Crystals that contain oxygen: calculated band gap and maximum atomic spin moment

The table lists the band gap and maximum atomic spin moment of 11 crystals that contain oxygen, calculated with SCAN in VASP. These calculations start from structures relaxed with another method, rev-vdW-DF2. The mean atomic mass requires no calculation beyond the formula itself.

| crystal | structure | mean atomic mass (u) | band gap (eV) | max. spin moment of an atom (μB) |
|---|---|---|---|---|
| FeCuTeO | P4/nmm | 65.7 | 0.0 | 3.712 |
| Mn2Sb2O5 | P-3m1 | 48.2 | 0.0 | 4.513 |
| FeCuSO | P4/nmm | 41.9 | 0.0 | 3.836 |
| CoBiSO2 | Pmm2 | 66.4 | 0.3 | 2.363 |
| VClO | P2/c | 34.1 | 0.3 | 1.696 |
| NiO | rock salt | 37.3 | 0.9 | 1.703 |
| AlCoBi2O6 | Pmm2 | 60.0 | 1.0 | 2.977 |
| FeClO | P2/c | 35.8 | 1.1 | 3.948 |
| MnH2O2 | C2/m | 17.8 | 1.5 | 4.553 |
| NiH2O2 | C2/m | 18.5 | 2.7 | 1.697 |
| CrClO | P2/c | 34.5 | 2.7 | 2.796 |

Crystals with a larger band gap mostly have a lower mean atomic mass, though not without exception. CoBiSO2 has a larger band gap than Mn2Sb2O5 (0.3 eV against 0.0 eV), yet its mean atomic mass is higher: 66.4 u against 48.2 u. The tendency also fails for AlCoBi2O6 relative to VClO: despite a larger band gap (1.0 eV against 0.3 eV), AlCoBi2O6 shows a higher mean atomic mass, namely 60.0 u against 34.1 u.